This table gives the elastic constant C13, mean nearest-neighbour distance and minimum optical phonon frequency for 13 crystals that contain indium. The values come from calculations with PET-OMat-S+D3(BJ), done in UPET. The mean atomic mass is not a result of the calculations. It follows from the formula.

| crystal | structure | C13 (GPa) | mean nearest-neighbour distance (Å) | mean atomic mass (u) | min. optical phonon at Γ (cm⁻¹) |
|---|---|---|---|---|---|
| AlGaIn2P4 | P-4m2 | 58 | 2.418 | 56.3 | 58.9 |
| Ga3InTeSe3 | P3m1 | 13 | 2.549 | 86.1 | 17.4 |
| Ga5InBi3As3 | P3m1 | 26 | 2.586 | 109.6 | 20.0 |
| AlIn4Sb3As2 | R3m | 28 | 2.676 | 100.1 | 22.7 |
| GaInBiAs | R3m | 22 | 2.581 | 117.1 | 30.8 |
| InAgCl4 | R-3m | 29 | 2.480 | 60.7 | -99.3 |
| In2Se2S | P-3m1 | 19 | 2.687 | 83.9 | -103.0 |
| In2GeTe | I-42d | 33 | 2.706 | 107.5 | 36.6 |
| AlGa2In3N6 | P3m1 | 86 | 1.998 | 49.6 | 51.4 |
| AlInBi2 | P-4m2 | 31 | 2.810 | 139.9 | 22.9 |
| Al2Ga2InP5 | R3m | 41 | 2.371 | 46.3 | 45.8 |
| Sc2Al2InN5 | R-3m | 84 | 2.146 | 32.9 | 100.9 |
| In8Te4Se3S | P3m1 | 14 | 2.740 | 106.1 | 11.4 |

The elastic constant C13 ranges from 13 GPa for Ga3InTeSe3 to 86 GPa for AlGa2In3N6. As a tendency, the elastic constant C13 is higher in crystals whose minimum optical phonon frequency is higher. This does not hold for every pair. GaInBiAs does not fit the pattern when set beside InAgCl4. Its minimum optical phonon frequency is higher (30.8 cm⁻¹ against -99.3 cm⁻¹). Its elastic constant C13 is lower (22 GPa against 29 GPa). Among the crystals, 6 contain aluminium. Their mean elastic constant C13 is 55 GPa, against 22 GPa for the rest.

A negative entry in the table marks an imaginary phonon frequency. It indicates that the structure is unstable in this form. A calculated crystal is not necessarily one that can be made. These calculations do not decide this. Some of the crystals here are known only on paper.